Table of surface energy and maximum atomic spin moment for films that contain oxygen

Included here are 9 films that contain oxygen, each with its surface energy and maximum atomic spin moment. The calculations were carried out in Quantum ESPRESSO 7.5 at the PBEsol level.

| crystal | crystal structure | film | surface energy (J/m²) | max. spin moment of an atom (μB) |
|---|---|---|---|---|
| NbVO4(100) | Imm2 | 5.9 Å | 0.50 | 1.143 |
| TiTaO4(010) | Cmmm | 13.5 Å | 0.56 | 0.389 |
| VGeO4(100) | Cmmm | 6.3 Å | 0.61 | 0.700 |
| YCrO4(001) | I4_1/a | 8.4 Å | 0.71 | 1.008 |
| Li2VAlO4(100) | Pmmn | 8.1 Å | 0.72 | 1.385 |
| SrFeCuO3(010) | Amm2 | 3.9 Å | 0.75 | 2.701 |
| VO2(100) | P4_2/mnm | 6.8 Å | 0.78 | 1.057 |
| Mn2CoO3(001) | Immm | 8.9 Å | 1.43 | 3.773 |
| TaCrO4(100) | Cmmm | 9.7 Å | 1.72 | 2.390 |

Of the crystals listed, TiTaO4(010) has the smallest maximum atomic spin moment (0.389 μB) and Mn2CoO3(001) the largest (3.773 μB). In most cases, the entries with a higher surface energy are also those with a larger maximum atomic spin moment. VGeO4(100) and NbVO4(100) go against this tendency. The surface energy of VGeO4(100) is higher (0.61 J/m² compared with 0.50 J/m²), but its maximum atomic spin moment, at 0.700 μB, is smaller than the 1.143 μB of NbVO4(100). Likewise, VO2(100) has a higher surface energy than Li2VAlO4(100) (0.78 J/m² versus 0.72 J/m²), whilst its maximum atomic spin moment is smaller (1.057 μB versus 1.385 μB). Splitting the table, the 4 crystals that contain vanadium average 1.071 μB in maximum atomic spin moment, and the remainder 2.052 μB.